**Results for crystals that contain iron: calculated Poisson's ratio and density**

The table below lists the Poisson's ratio and density of 9 crystals that contain iron, calculated with SevenNet-l3i5 in SevenNet 0.13.0.

```
crystal             structure  Poisson's ratio  density (g/cm³)
LaFeS3       cubic perovskite           0.3804             5.21
FeNi3O4                 Pm-3m           0.3289             6.34
FeSiGe                 I4/mmm           0.3031             6.50
Ti2MnFe                P4/mmm           0.3933             6.55
Fe3Rh3SiGe2               P-6           0.3878             8.43
MnFe3CoNi3              P-4m2           0.2347             8.64
MnFeCoPt                 Pmmm           0.3302            12.08
MnFeNi3Pt3              P-4m2           0.3637            14.28
FeNiIr2                 P-6m2           0.3674            16.48
```

Among the crystals in the table, Ti2MnFe has the highest Poisson's ratio, at 0.3933, and MnFe3CoNi3 has the lowest Poisson's ratio, at 0.2347. For the crystals listed, Poisson's ratio and density appear to be unrelated, at least in any clear way. Calculations of this type leave open whether all of these crystals can be made. Several of them exist only on paper.